We begin with a table of 11 point defects in crystals that contain indium and their distance to the site's neighbours and change in volume per atom. The values come from calculations with PBE, carried out in VASP.

| crystal | crystal structure | defect | mean distance to neighbours (Å) | change in volume (%) |
|---|---|---|---|---|
| Al4GaInN6 | Cm | 8.33% S | 2.324 | 5.85 |
| GaInN2 | R3m | Se-doped, cell of 28 atoms | 2.500 | 5.85 |
| Sc4InN5 | R-3m | 20% C | 2.348 | 2.27 |
| AlInS3 | R32 | Sn-doped, cell of 30 atoms | 2.702 | 0.89 |
| In4SbAs3 | P-43m | Te-doped, cell of 32 atoms | 2.927 | 0.81 |
| Al2GaIn3N6 | P3m1 | C-doped, cell of 36 atoms | 2.077 | 0.42 |
| InAgSeO | I2_12_12_1 | 12.5% Hg | 2.346 | −0.20 |
| GaInSb2 | R3m | Cd-doped, cell of 28 atoms | 2.805 | −0.54 |
| In6PN5 | Cm | Ga-doped, cell of 36 atoms | 2.107 | −1.51 |
| InTl | R-3m | Ag-doped, cell of 32 atoms | 3.358 | −1.79 |
| Al3In3Sb4P2 | P3m1 | N-doped, cell of 36 atoms | 2.298 | −2.49 |

The change in volume per atom and the distance to the site's neighbours seem to vary independently of each other in this table. The distance to the site's neighbours ranges from 2.077 Å for C-doped Al2GaIn3N6 to 3.358 Å for Ag-doped InTl. On average, the distance to the site's neighbours is 2.271 Å for the 5 crystals that contain nitrogen and 2.739 Å for the rest.